### Calculated mean nearest-neighbour distance and density of states near the Fermi level of crystals that contain cadmium

Below are revPBE values of mean nearest-neighbour distance and density of states near the Fermi level for 13 crystals that contain cadmium, all calculated with SIESTA 5.4.2.

```
crystal     structure  mean nearest-neighbour distance (Å)  DOS within 0.2 eV of the Fermi level (states/eV per atom)
ScCd2Ru       Heusler                                2.918                                                      1.206
LiY3Cd2Pd2       R-3m                                2.905                                                      0.888
Al2CdPd       Heusler                                2.821                                                      0.582
Li3Cd           Fm-3m                                2.881                                                      0.448
Cd3SiS           P3m1                                2.793                                                      0.419
Mg2CdPb         F-43m                                3.229                                                      0.408
CdPd          WC type                                2.857                                                      0.393
Ca2CdGe          Fmmm                                3.239                                                      0.339
CdAu          WC type                                2.965                                                      0.321
Na4Tl3Cd        P-4m2                                3.323                                                      0.304
Cd5Te4Se         C2/m                                2.962                                                      0.297
InCd2N           Cmcm                                2.500                                                      0.264
Ba2CdGeO5        Pmm2                                2.162                                                      0.168
```

Values of density of states near the Fermi level range from 0.168 states/eV per atom for Ba2CdGeO5 to 1.206 states/eV per atom for ScCd2Ru. The table shows no clear relation between density of states near the Fermi level and mean nearest-neighbour distance.